Films with (10-10) faces, work function and density of states near the Fermi level

The table below lists work function and density of states near the Fermi level for 13 films with (10-10) faces, all calculated with PBE in SIESTA 5.4.2. Structures come from an earlier relaxation with PBEsol.

```
crystal          crystal structure                     film  work function (eV)  DOS within 0.2 eV of the Fermi level (states/eV per atom)
Ti2CO(10-10)                  R-3m                    5.2 Å               3.620                                                      0.590
Cu(10-10)                      hcp                   10.9 Å               4.669                                                      0.342
ScTe(10-10)              NiAs type                    3.5 Å               3.317                                                      0.977
InNi(10-10)                 P6/mmm                   12.0 Å               3.916                                                      0.631
HfAl2(10-10)              P6_3/mmc                    9.0 Å               3.595                                                      0.478
Co2NiSi6(10-10)              P-3m1                   13.1 Å               4.716                                                      0.367
LiTlGe(10-10)               P6_3mc                    7.8 Å               3.107                                                      0.312
Zr(10-10)                        –  11 Å, Zr at the surface               3.118                                                      1.404
ZrN(10-10)               NiAs type                    8.2 Å               2.640                                                      0.361
Zr3Ta(10-10)                     –  11 Å, Ta at the surface               3.450                                                      1.526
Li6ZnAg(10-10)                R-3m                    6.5 Å               2.312                                                      0.386
TiS(10-10)               NiAs type                    5.6 Å               3.695                                                      0.614
ZrRu2(10-10)              P6_3/mmc                    4.4 Å               3.250                                                      1.453
```

Of all crystals in the table, Zr3Ta(10-10) has the highest density of states near the Fermi level (1.526 states/eV per atom) and LiTlGe(10-10) the lowest density of states near the Fermi level (0.312 states/eV per atom). Knowing the density of states near the Fermi level here doesn't tell you much about the work function.